**Calculated elastic constant C44, elastic constant C33 and elastic constant C12 for crystals of space group P3m1**

Using UPET 0.3.1 with PET-OMAD-S, we computed the elastic constant C44, elastic constant C33 and elastic constant C12 of 16 crystals of space group P3m1. The table summarizes the results. These results say nothing about whether each crystal can be made, and some are known only on paper.

| crystal | C44 (GPa) | C33 (GPa) | C12 (GPa) |
|---|---|---|---|
| HfTiNbN3 | 196 | 402.3 | 149.21 |
| ZnCd3Te4 | 13 | 77.2 | 33.54 |
| Al3Ga5As5P3 | 31 | 148.6 | 49.27 |
| Ga3InAsN3 | 47 | 235.4 | 96.44 |
| Mg2CdAsP | 26 | 93.3 | 54.00 |
| Ga2InBi3 | 13 | 68.3 | 27.51 |
| Si3GeC2 | 47 | 205.7 | 84.50 |
| Zn2TeSe | 21 | 106.9 | 40.84 |
| Ti5NbAl2C4 | 120 | 272.3 | 85.69 |
| ScGa3In2N6 | 55 | 276.2 | 109.93 |
| Mg6Te2SeS3 | 10 | 67.2 | 39.27 |
| Hf2Si4Ge3C3 | 32 | 138.2 | 76.07 |
| ZrNbWC3 | 200 | 439.0 | 167.42 |
| ZrGeC2 | 29 | 219.9 | 91.33 |
| Mg3ZnSe4 | 12 | 81.3 | 40.89 |
| BaGaSiH | 41 | 60.9 | 29.93 |

Of all entries, ZrNbWC3 has the highest elastic constant C12, at 167.42 GPa, and Ga2InBi3 the lowest, at 27.51 GPa. Broadly, a higher elastic constant C33 goes with a higher elastic constant C12 in this set.

Compare ZnCd3Te4 and Mg6Te2SeS3: ZnCd3Te4 has the higher elastic constant C33, 77.2 GPa against 67.2 GPa, yet its elastic constant C12 of 33.54 GPa is lower than the 39.27 GPa found for Mg6Te2SeS3. Averaged over the 3 entries that contain niobium, the elastic constant C12 is 134.11 GPa. For the rest it is 59.50 GPa.